Computed values for crystals of space group C2: band gaps

Calculations with PBE in GPAW give the band gaps of the 10 crystals of space group C2 listed in the table below. The crystal structures had been relaxed beforehand with another method, PBEsol. One column stands apart: the mean atomic mass is fixed by the formula and is not a result of the calculations.

```
crystal	band gap (eV)	mean atomic mass (u)
HfSi2O6	5.190	37
TiNbSi3Ge	0.000	50
NaLiTa2Ge2O10	3.453	44
Bi4Te3Se3	0.367	146
Zr3Si3N8	1.473	34
KCrAs2S7	0.541	42
Ge2SnO6	2.674	40
V2ZnCdO7	2.350	36
HfTiSi2Ge2	0.000	71
TaNb3N4	0.000	64
```

Crystals with a larger band gap tend to have a lower mean atomic mass, though the rule is not without exceptions. The tendency does not hold for NaLiTa2Ge2O10 and Zr3Si3N8. Here the crystal with the larger band gap, NaLiTa2Ge2O10 (3.453 eV against 1.473 eV), has the higher mean atomic mass: 44 u against 34 u. Among the 4 crystals that contain oxygen, the mean band gap is 3.417 eV. The remaining crystals have a mean of 0.397 eV.